# Mean nearest-neighbour distance, density of states near the Fermi level and work function of single layers

The following table collects the mean nearest-neighbour distance, density of states near the Fermi level and work function for 7 single layers. Every entry comes from a calculation with r2SCAN in the unnamed plane-wave code.

| crystal | mean nearest-neighbour distance (Å) | DOS within 0.2 eV of the Fermi level (states/eV per atom) | work function (eV) |
|---|---|---|---|
| PdBr2 | 2.64 | 2.232 | 5.619 |
| CoPd5I2 | 2.71 | 0.824 | 4.684 |
| TaMo3Te8 | 2.74 | 0.466 | 5.064 |
| VWS4 | 2.37 | 0.432 | 6.000 |
| TaSnSe4 | 2.62 | 0.423 | 5.359 |
| TaMo3Se8 | 2.54 | 0.357 | 5.471 |
| W2MoSn2S10 | 2.44 | 0.230 | 6.042 |

Now compare mean nearest-neighbour distance with work function. On the whole, the crystals with a larger mean nearest-neighbour distance are the ones whose work function is smaller. Compare PdBr2 and TaSnSe4. PdBr2 has the larger mean nearest-neighbour distance, 2.64 Å against 2.62 Å. But its work function, 5.619 eV, is larger than the 5.359 eV of TaSnSe4. The largest mean nearest-neighbour distance in the table belongs to TaMo3Te8 (2.74 Å). The smallest belongs to VWS4 (2.37 Å).